The table below lists the density, mean nearest-neighbour distance and formation energy of 21 crystals that contain aluminium, all calculated with optB88-vdW in CP2K 2026.2.

| crystal | structure | density (g/cm³) | mean nearest-neighbour distance (Å) | formation energy (eV/atom) |
|---|---|---|---|---|
| Ta6AlSiC4 | P-6m2 | 12.545 | 2.2933 | -0.64 |
| TiAlRuW | F-43m | 9.986 | 2.6883 | -0.17 |
| AlGaBi2 | I-42d | 6.341 | 2.7942 | -0.02 |
| HfAl3 | I4/mmm | 6.254 | 2.8287 | -0.44 |
| Al2Ru | Fddd | 6.074 | 2.5865 | -0.69 |
| Al2Ru | Cmcm | 6.060 | 2.5990 | -0.59 |
| Al3Pd2 | P-3m1 | 5.986 | 2.5469 | -0.79 |
| Zr6AlSiC4 | P-6m2 | 5.772 | 2.4028 | -0.91 |
| GaAlN2 | R-3m | 5.671 | 2.0721 | -0.80 |
| AlGa4N5 | R3m | 5.365 | 1.9495 | -0.83 |
| AlGa4Sb5 | I-4m2 | 4.984 | 2.7036 | -0.18 |
| NbAlSiC | R3m | 4.897 | 2.2634 | -0.20 |
| AlGa4As5 | Imm2 | 4.714 | 2.4914 | -0.39 |
| Al3GaIn2Sb5As | Cm | 4.708 | 2.6627 | -0.23 |
| Al3Ga2InAs6 | P3m1 | 4.385 | 2.5063 | -0.44 |
| Ti6AlSiC4 | P-6m2 | 4.351 | 2.2207 | -0.91 |
| Ti3AlC | Pm-3m | 4.149 | 2.2635 | -0.65 |
| Al2Ag2SeS3 | C2 | 4.113 | 2.3648 | -0.91 |
| AlGaS3 | Imma | 3.441 | 2.3205 | -0.88 |
| Al3AsSeS2 | Cm | 3.273 | 2.3390 | -0.50 |
| AlBN2 | Cmm2 | 2.285 | 1.5391 | -1.00 |

In this set, no crystal has a formation energy above that of AlGaBi2 (-0.02 eV/atom), and none has one below that of AlBN2 (-1.00 eV/atom). If we order the crystals by mean nearest-neighbour distance, the formation energy mostly increases along the list as well. A case that runs against it is Al2Ru (Fddd), whose mean nearest-neighbour distance of 2.5865 Å exceeds the 2.2634 Å of NbAlSiC, while its formation energy of -0.69 eV/atom is lower than the value for NbAlSiC, -0.20 eV/atom. Look at Ta6AlSiC4 (mean nearest-neighbour distance 2.2933 Å, formation energy -0.64 eV/atom) and NbAlSiC (mean nearest-neighbour distance 2.2634 Å, formation energy -0.20 eV/atom): close in the one, clearly apart in the other. Averaged over the 3 crystals that contain nitrogen, the formation energy is -0.88 eV/atom, against -0.53 eV/atom for the remaining crystals.